# Screening of films with (11-20) faces that contain carbon by mean nearest-neighbour distance and surface energy

The table below lists the mean nearest-neighbour distance and surface energy of 9 films with (11-20) faces that contain carbon, all calculated with MACE-MPA-0 in MACE 0.3.16.

| crystal | crystal structure | film | mean nearest-neighbour distance (Å) | surface energy (J/m²) |
|---|---|---|---|---|
| Ga2CO(11-20) | P3m1 | 5.0 Å | 1.93 | 0.88 |
| Nb3CN2(11-20) | P-6m2 | 9.0 Å | 2.15 | 2.17 |
| VSiC2(11-20) | P3m1 | 7.8 Å | 1.86 | 2.12 |
| TiTaWC3(11-20) | P3m1 | 6.2 Å | 2.08 | 2.68 |
| TiMo3C2N2(11-20) | P-3m1 | 5.7 Å | 2.03 | 2.15 |
| HfTiC2(11-20) | R-3m | 8.0 Å | 2.13 | 3.25 |
| NbCrC2(11-20) | P-6m2 | 5.8 Å | 1.99 | 2.14 |
| NbSi2C3(11-20) | P3m1 | 7.9 Å | 1.89 | 2.01 |
| ZrHfCN(11-20) | R3m | 9.8 Å | 2.19 | 2.84 |

There is a general tendency for a larger mean nearest-neighbour distance to come with a higher surface energy, with some exceptions. An exception to this trend shows up with VSiC2(11-20) and Ga2CO(11-20). Although VSiC2(11-20) has the higher surface energy of the two (2.12 J/m² against 0.88 J/m²), its mean nearest-neighbour distance is smaller, at 1.86 Å against 1.93 Å. The 3 crystals that contain titanium have a mean surface energy of 2.69 J/m², compared with 2.03 J/m² for the rest.